The table lists change in volume per atom and distance to the site's neighbours for 11 fluorine-doped crystals. All values were calculated with LDA in the unnamed plane-wave code.

\begin{tabular}{lrrrr}
\hline
crystal & crystal structure & defect & change in volume (\%) & mean distance to neighbours (Å) \\
\hline
LiNbO2 & P6\_3/mmc & F-doped, cell of 32 atoms & 0.9 & 2.1850 \\
Zr2SN2 & P6\_3/mmc & F-doped, cell of 40 atoms & -0.4 & 2.9088 \\
Hf3Ti3N4O6 & Amm2 & F-doped, cell of 48 atoms & 0.4 & 2.1401 \\
ZrGeO4 & F222 & F-doped, +1.5\% biaxial strain in the (110) plane, cell of 30 atoms & 3.2 & 2.2699 \\
In2O3 & Pbcn & F-doped, cell of 40 atoms & 1.4 & 2.3159 \\
ZrO2 & P4\_2/nmc & F-doped, cell of 24 atoms & 0.3 & 2.4046 \\
Nb2VWO8 & P2/m & F-doped, cell of 24 atoms & 0.1 & 2.1673 \\
ZnO & wurtzite & F-doped, cell of 36 atoms & 1.6 & 2.1320 \\
SiO2 & P4\_2/mnm & F-doped, cell of 24 atoms & 4.4 & 1.9543 \\
Y2O3 & R-3c & F-doped, cell of 30 atoms & 0.4 & 2.3772 \\
Cs2RbTaO8 & I-42m & F-doped, cell of 24 atoms & 2.4 & 2.0280 \\
\hline
\end{tabular}

- In most cases, the distance to the site's neighbours is smaller when the change in volume per atom is larger. This is a tendency, not a law.
- One exception is F-doped ZrGeO4 compared with F-doped Hf3Ti3N4O6. The change in volume per atom of F-doped ZrGeO4 is larger (3.2 % against 0.4 %). Its distance to the site's neighbours, 2.2699 Å, is still larger than the 2.1401 Å of F-doped Hf3Ti3N4O6.
- Group the crystals by whether they contain zirconium. There are 3 that do, with a mean distance to the site's neighbours of 2.5278 Å. The others have a mean of 2.1625 Å.